**Electron affinity, band gap and surface energy of films that contain sulfur**

I ran LDA calculations in SIESTA for 19 films that contain sulfur, and the table gives the resulting electron affinity, band gap and surface energy.

| crystal | crystal structure | film | electron affinity (eV) | band gap (eV) | surface energy (J/m²) |
|---|---|---|---|---|---|
| HfSO(001) | P2_13 | 5.6 Å | 3.39 | 2.50 | 1.64 |
| CaMgS2(10-10) | R-3m | 4.5 Å | 2.73 | 2.33 | 1.01 |
| Al2S3(10-10) | R-3c | 7.0 Å | 4.10 | 2.05 | 0.80 |
| MgZn2S3(010) | Cc | 17.2 Å | 3.39 | 2.82 | 0.74 |
| Li2S(11-20) | P6_3/mmc | 5.8 Å | 2.12 | 2.95 | 0.71 |
| PdS2(010) | Pbca | 5.6 Å | 5.17 | 0.57 | 0.67 |
| Zn2SeS(11-20) | R3m | 7.9 Å | 3.56 | 2.45 | 0.64 |
| CdS(110) | zinc blende | 14.4 Å | 4.48 | 1.56 | 0.60 |
| SnS(010) | Pnma | 8.0 Å | 4.20 | 1.04 | 0.60 |
| MgCdS2(11-20) | P3m1 | 4.0 Å | 3.50 | 3.11 | 0.58 |
| CaSO4(001) | Cmcm | 10.5 Å | 1.39 | 5.80 | 0.57 |
| Ge2TeS(11-20) | R3m | 6.0 Å | 4.33 | 0.61 | 0.56 |
| MgZnSeS(11-20) | P3m1 | 4.0 Å | 3.17 | 3.32 | 0.53 |
| Cd2SeS(100) | Pmn2_1 | 6.2 Å | 3.98 | 2.06 | 0.52 |
| MgCdTeS(11-20) | R3m | 6.5 Å | 3.76 | 1.99 | 0.49 |
| ZnCd2Te2S(010) | Imm2 | 6.5 Å | 4.15 | 1.03 | 0.48 |
| Bi3SbTe4S2(010) | Cm | 4.2 Å | 3.68 | 1.06 | 0.46 |
| PbS(001) | rock salt | 11.8 Å | 3.42 | 1.14 | 0.38 |
| Pb2SeS(110) | P4/mmm | 6.0 Å | 3.15 | 1.39 | 0.33 |

- The smallest band gap belonged to PdS2(010) (0.57 eV) and the largest band gap to CaSO4(001) (5.80 eV).
- There was a general tendency for a larger electron affinity to go with a smaller band gap.
- One exception was Zn2SeS(11-20): its electron affinity was larger than that of Pb2SeS(110) (3.56 eV against 3.15 eV), yet its band gap was larger (2.45 eV against 1.39 eV).
- For the 4 crystals that contain tellurium, the band gap averaged 1.17 eV, compared with 2.34 eV for the remaining ones.